The table below gives the calculated density of states near the Fermi level and Fermi velocity of 10 crystals of the CsCl type, obtained with LDA in Elk. All structures were relaxed with PBE before these calculations. The mean atomic mass is not a calculated result but follows from the formula.

```
crystal  DOS within 0.2 eV of the Fermi level (states/eV per atom)  mean Fermi velocity (×10⁵ m/s)  mean atomic mass (u)
MgZn                                                         0.332                            13.2                    45
NbW                                                          0.597                             8.1                   138
MnSi                                                         0.978                             4.0                    42
TaMo                                                         0.612                             7.8                   138
ScCu                                                         0.713                             4.6                    54
GdZn                                                         1.232                             2.7                   111
IrSi                                                         1.155                             3.3                   110
YZn                                                          1.177                             2.9                    77
ZrRu                                                         0.313                             5.9                    96
NbMo                                                         0.581                             8.4                    94
```

In most cases a crystal with a higher Fermi velocity has a lower density of states near the Fermi level. Not every pair fits. NbW has a Fermi velocity of 8.1 ×10⁵ m/s and ZrRu one of 5.9 ×10⁵ m/s, yet the density of states near the Fermi level of NbW (0.597 states/eV per atom) is higher than that of ZrRu (0.313 states/eV per atom). The highest density of states near the Fermi level belongs to GdZn (1.232 states/eV per atom), the lowest density of states near the Fermi level to ZrRu (0.313 states/eV per atom).